Calculated outward shift of the neighbours and density of states near the Fermi level of titanium vacancies

The following table contains calculated values of outward shift of the neighbours and density of states near the Fermi level for 10 titanium vacancies. The calculations were carried out in VASP with r2SCAN.

```
crystal    crystal structure                                      defect  mean outward shift of neighbours (Å)  DOS within 0.4 eV of the Fermi level (states/eV per atom)
TiSi                    Pnma                Ti vacancy, cell of 31 atoms                                -0.078                                                      0.454
TiNbB4                P6/mmm                Ti vacancy, cell of 23 atoms                                -0.025                                                      0.164
TiTaRe2              Heusler                Ti vacancy, cell of 31 atoms                                -0.005                                                      0.678
TiBe12                I4/mmm                Ti vacancy, cell of 51 atoms                                 0.009                                                      0.191
Ti3CN2                 P-3m1  Ti vacancy (next to 6 N), cell of 23 atoms                                 0.087                                                      0.233
ZrTi2N3               I4/mmm                Ti vacancy, cell of 29 atoms                                 0.099                                                      0.277
ZrHfTiN3                P2/m  Ti vacancy (site 1 of 2), cell of 23 atoms                                 0.107                                                      0.301
Zr2Ti2CN3                R3m  Ti vacancy (next to 6 N), cell of 31 atoms                                 0.115                                                      0.268
HfTiCN                P4/mmm                Ti vacancy, cell of 31 atoms                                 0.120                                                      0.213
ZrTiCN                   R3m                Ti vacancy, cell of 27 atoms                                 0.135                                                      0.195
```

In this table, outward shift of the neighbours and density of states near the Fermi level are not related in any clear way. For the Ti vacancy in ZrTiCN, the outward shift of the neighbours is largest in the table, at 0.135 Å. For the Ti vacancy in TiSi, it is smallest, at -0.078 Å. The table can be split into the 6 crystals that contain nitrogen and the rest. The mean outward shift of the neighbours is 0.111 Å for the first group and -0.025 Å for the second.